Computed electron affinity, band gap and ionisation energy for films with (100) faces

Below are 10 films with (100) faces with their electron affinity, band gap and ionisation energy. We computed them with PBEsol, using SIESTA. All crystal structures had been relaxed with r2SCAN before these calculations.

```
crystal         crystal structure    film  electron affinity (eV)  band gap (eV)  ionisation energy (eV)
YOF(100)                   P4/nmm   5.7 Å                   0.565           3.90                     4.5
LaBC(100)                    I4mm   8.0 Å                   1.216           0.58                     1.8
Ca3H2I4(100)               I4/mmm  17.9 Å                   3.321           2.64                     6.0
AlGa2N3(100)               Cmc2_1  14.2 Å                   3.494           2.41                     5.9
Cu2SiTe3(100)                Imm2   4.2 Å                   3.790           0.87                     4.7
Pb2SeS(100)                P4/nmm   6.4 Å                   3.815           0.73                     4.5
Al2Ga3Sb5(100)               Imm2   8.7 Å                   3.844           0.75                     4.6
HfNbNO3(100)                 P2_1   5.0 Å                   4.515           2.28                     6.8
NaNiO2(100)                  C2/m   5.0 Å                   6.132           0.21                     6.3
GeO2(100)                  rutile  11.1 Å                   6.216           1.94                     8.2
```

In ionisation energy, LaBC(100) sits at the bottom with 1.8 eV. GeO2(100) sits at the top with 8.2 eV. Crystals with a larger electron affinity mostly have a higher ionisation energy as well. Pb2SeS(100) is an exception. Its electron affinity is larger than that of Ca3H2I4(100) (3.815 eV against 3.321 eV), but its ionisation energy is lower (4.5 eV against 6.0 eV). For the 4 crystals that contain oxygen, the ionisation energy averages 6.4 eV. The remaining crystals average 4.6 eV.